All values of maximum atomic spin moment and gap between filled and empty levels in the table refer to 10 point defects in crystals that contain bromine and were computed with VASP 6.6.1 at the HSEsol level. Prior to these calculations, all structures were relaxed with PBE.

```
crystal	crystal structure	defect	max. spin moment of an atom (μB)	gap between filled and empty levels (eV)
Zr2BrN2Cl	–	Bi-doped, sheet, cell of 24 atoms	0.12	0.442
Cs3Sb2Br9	P-3m1	25% Mg	0.11	0.051
MoBr2O2	–	12.5% Cl, sheet	0.62	0.454
Li6BrClO2	P4/mmm	Li vacancy (10-fold site), cell of 29 atoms	0.37	0.155
InBr	Cmcm	Cd-doped, cell of 24 atoms	0.24	0.575
CuHgSBr	Pmma	12.5% Se	0.23	0.294
BiBr3	–	12.5% Ti, sheet	0.93	2.488
RbBr	Immm	Ca-doped, +3% biaxial strain in the (110) plane, cell of 32 atoms	0.02	0.000
CsK3Br4	Im-3m	25% Se	0.51	0.792
ZnSnBr6	–	Al-doped, sheet, cell of 32 atoms	0.11	0.350
```

In general, a larger gap between filled and empty levels goes along with a larger maximum atomic spin moment in this set. Not all pairs follow the trend. For Bi-doped Zr2BrN2Cl, the gap between filled and empty levels is larger than for the Li vacancy in Li6BrClO2 (0.442 eV against 0.155 eV), while the maximum atomic spin moment of Bi-doped Zr2BrN2Cl (0.12 μB) is smaller than that of the Li vacancy in Li6BrClO2 (0.37 μB). The gap between filled and empty levels is largest for BiBr3 with 12.5% Ti (2.488 eV) and smallest for Ca-doped RbBr (0.000 eV).